# Table of minimum direct gaps: crystals that contain nitrogen

Logged here are 6 crystals that contain nitrogen with their minimum direct gaps, computed at the LDA level using FLEUR MaX-R8.1. These runs used structures relaxed previously with r2SCAN. The mean atomic mass is not a calculated result. It follows directly from the formula.

```
crystal	structure	minimum direct gap (eV)	mean atomic mass (u)
ZnInNO	Pmc2_1	0.2	52.55
YAlInN3	Imm2	1.3	45.45
Y2Sc5InN8	Cmmm	0.4	39.34
YAl2GaN4	C2/m	1.9	33.58
CuPN2	I-42d	2.1	30.63
ZnAlNO	Pmc2_1	2.4	30.59
```

Minimum direct gap and mean atomic mass broadly run against each other here: a larger minimum direct gap usually comes with a lower mean atomic mass. YAlInN3 goes against this: its minimum direct gap is larger than that of Y2Sc5InN8 (1.3 eV against 0.4 eV), yet its mean atomic mass is higher (45.45 u against 39.34 u).